Calculated band gap and mean nearest-neighbour distance of films that contain aluminium

The table below covers 21 films that contain aluminium. For each one it gives the band gap and mean nearest-neighbour distance as I computed them with r2SCAN+D3(BJ)-ATM in the unnamed plane-wave code.

| crystal | crystal structure | film | band gap (eV) | mean nearest-neighbour distance (Å) |
|---|---|---|---|---|
| Al2O3(100) | C2/m | 11.6 Å | 5.32 | 1.78 |
| TaAlO4(001) | C2/m | 6.1 Å | 4.88 | 1.86 |
| Al2SiGeO7(010) | Cm | 11.8 Å | 3.70 | 1.70 |
| AlCuSe2(110) | I-42d | 4.0 Å | 2.94 | 2.34 |
| ZnAlNO(100) | Pca2_1 | 11.0 Å | 2.18 | 1.83 |
| Al6As5P(10-10) | P31m | 12.1 Å | 2.01 | 2.40 |
| Al3InBAs5(11-20) | R3m | 3.9 Å | 1.80 | 2.29 |
| ScAlN2(110) | P4/mmm | 6.4 Å | 1.73 | 2.06 |
| Sc3AlN4(11-20) | R-3m | 6.2 Å | 1.49 | 2.00 |
| AlInSbAs(11-20) | P3m1 | 10.9 Å | 1.25 | 2.54 |
| Al2GaInN4(100) | I-4 | 4.6 Å | 1.15 | 1.80 |
| AlGaCu2O4(11-20) | P-3m1 | 4.4 Å | 1.13 | 1.81 |
| YSc4AlN6(110) | – | 9 Å, Al at the surface | 0.68 | 2.11 |
| AlGa3As2P2(010) | Cm | 5.9 Å | 0.62 | 2.36 |
| MgAl2In3(10-10) | – | 10 Å, Al at the surface | 0.00 | 2.79 |
| AlCu8(100) | I4/mmm | 7.6 Å | 0.00 | 2.47 |
| Al3Pt2(10-10) | P-3m1 | 10.9 Å | 0.00 | 2.47 |
| TiAl2(100) | Cmmm | 5.9 Å | 0.00 | 2.74 |
| ThLuAl6(11-20) | P-6m2 | 9.4 Å | 0.00 | 2.79 |
| AlB2(10-11) | P6/mmm | 10.2 Å | 0.00 | 1.89 |
| Al2Cu(010) | Cmcm | 17.5 Å | 0.00 | 2.63 |

As a rough trend, the entries with a larger band gap have a smaller mean nearest-neighbour distance. I'd point to AlCuSe2(110) and AlGaCu2O4(11-20) as one exception. The band gap is 2.94 eV for AlCuSe2(110) and 1.13 eV for AlGaCu2O4(11-20), while the mean nearest-neighbour distance is 2.34 Å for AlCuSe2(110) and 1.81 Å for AlGaCu2O4(11-20), so the mean nearest-neighbour distance of AlCuSe2(110) is larger despite its larger band gap.